Listed are 6 films with (100) faces with their band gap and ionisation energy, all calculated with PBEsol+D3(BJ) as implemented in SIESTA. All crystal structures are those relaxed with PBEsol before the present runs.

| crystal | crystal structure | film | band gap (eV) | ionisation energy (eV) |
|---|---|---|---|---|
| MgGeO3(100) | Pnma | 7.7 Å | 1.9 | 6.43 |
| GaInP2(100) | Pmn2_1 | 8.0 Å | 1.3 | 5.26 |
| Ag2GeS3(100) | Cmc2_1 | 11.7 Å | 1.2 | 5.63 |
| NaAgO2(100) | C2/m | 5.6 Å | 0.6 | 5.53 |
| AgAuTe(100) | Cmcm | 8.8 Å | 0.6 | 4.79 |
| KCuS2(100) | Cmcm | 10.8 Å | 0.3 | 4.49 |

Where the band gap is larger, the ionisation energy is mostly higher too. Compare GaInP2(100) with Ag2GeS3(100): the band gap is 1.3 eV against 1.2 eV, while the ionisation energy is 5.26 eV against 5.63 eV, so the ionisation energy of GaInP2(100) is lower despite its larger band gap. The band gap ranges from 0.3 eV for KCuS2(100) to 1.9 eV for MgGeO3(100).